Surface energy and band gap of films with (10-10) faces that contain antimony: calculated values

This table contains 10 films with (10-10) faces that contain antimony. For each, the surface energy and band gap were calculated with PBE in GPAW.

```json
[
  {"crystal": "AlSb(10-10)", "crystal structure": "wurtzite", "film": "7.6 Å", "surface energy (J/m²)": 0.47, "band gap (eV)": 1.1},
  {"crystal": "InSb(10-10)", "crystal structure": "wurtzite", "film": "12.2 Å", "surface energy (J/m²)": 0.34, "band gap (eV)": 0.6},
  {"crystal": "GaSb(10-10)", "crystal structure": "wurtzite", "film": "15.2 Å", "surface energy (J/m²)": 0.38, "band gap (eV)": 0.4},
  {"crystal": "Na3Sb(10-10)", "crystal structure": "P6_3/mmc", "film": "13.9 Å", "surface energy (J/m²)": 0.64, "band gap (eV)": 0.0},
  {"crystal": "PdSb(10-10)", "crystal structure": "NiAs type", "film": "14.3 Å", "surface energy (J/m²)": 0.64, "band gap (eV)": 0.0},
  {"crystal": "HfNi2Sb(10-10)", "crystal structure": "P6_3/mmc", "film": "3.7 Å", "surface energy (J/m²)": 2.08, "band gap (eV)": 0.0},
  {"crystal": "LiZnSb(10-10)", "crystal structure": "P6_3mc", "film": "3.9 Å", "surface energy (J/m²)": 0.74, "band gap (eV)": 0.0},
  {"crystal": "NiSb(10-10)", "crystal structure": "NiAs type", "film": "13.8 Å", "surface energy (J/m²)": 0.78, "band gap (eV)": 0.0},
  {"crystal": "MnSb(10-10)", "crystal structure": "NiAs type", "film": "14.2 Å", "surface energy (J/m²)": 0.81, "band gap (eV)": 0.0},
  {"crystal": "CrSb(10-10)", "crystal structure": "NiAs type", "film": "13.9 Å", "surface energy (J/m²)": 0.91, "band gap (eV)": 0.0}
]
```

In most cases, a higher surface energy goes with a smaller band gap. Compared with InSb(10-10), AlSb(10-10) has a higher surface energy (0.47 J/m² against 0.34 J/m²) but a band gap that is larger (1.1 eV against 0.6 eV). This pair runs against the tendency. HfNi2Sb(10-10) shows the highest surface energy in the table, 2.08 J/m². The lowest surface energy, 0.34 J/m², belongs to InSb(10-10).